## Volume per atom and formation energy of crystals that contain tin

Listed below are 14 crystals that contain tin. Their volume per atom and formation energy were calculated in CP2K with LDA. The mean atomic mass is not calculated but taken from the formula.

| crystal | structure | mean atomic mass (u) | volume per atom (Å³) | formation energy (eV/atom) |
|---|---|---|---|---|
| CoSnH3 | Cmcm | 36.13 | 9.6 | 0.06 |
| SiGe5Sn3C9 | P31m | 47.53 | 12.5 | 0.54 |
| CdSnO3 | C2/m | 55.82 | 13.4 | −1.50 |
| CoSn | P6/mmm | 88.82 | 16.0 | −0.05 |
| K2Sn2O3 | R-3m | 51.94 | 20.0 | −1.57 |
| Zr10AlGaSn6 | P-31m | 95.62 | 20.3 | −0.71 |
| Cd2SnPb2S5 | R3m | 91.82 | 22.2 | −0.57 |
| Si5GeSn2 | Cmm2 | 56.31 | 22.8 | 0.10 |
| Hg6Sn2TeSe7 | Pm | 132.58 | 23.5 | −0.23 |
| GeSnSb4Te2S6 | Cm | 80.42 | 24.5 | −0.28 |
| Sn7TeSe6 | C2/m | 102.31 | 26.3 | −0.36 |
| TiSn3Te4S4 | R3m | 86.89 | 26.6 | −0.45 |
| SnBiSbSe4 | I-4m2 | 109.33 | 27.4 | −0.19 |
| SnPbAs2 | R3m | 118.94 | 31.7 | 0.08 |

Volume per atom and mean atomic mass tend to rise together in this table. Against the trend, GeSnSb4Te2S6 has a larger volume per atom than Zr10AlGaSn6, 24.5 Å³ against 20.3 Å³, while its mean atomic mass of 80.42 u is lower than the 95.62 u of Zr10AlGaSn6.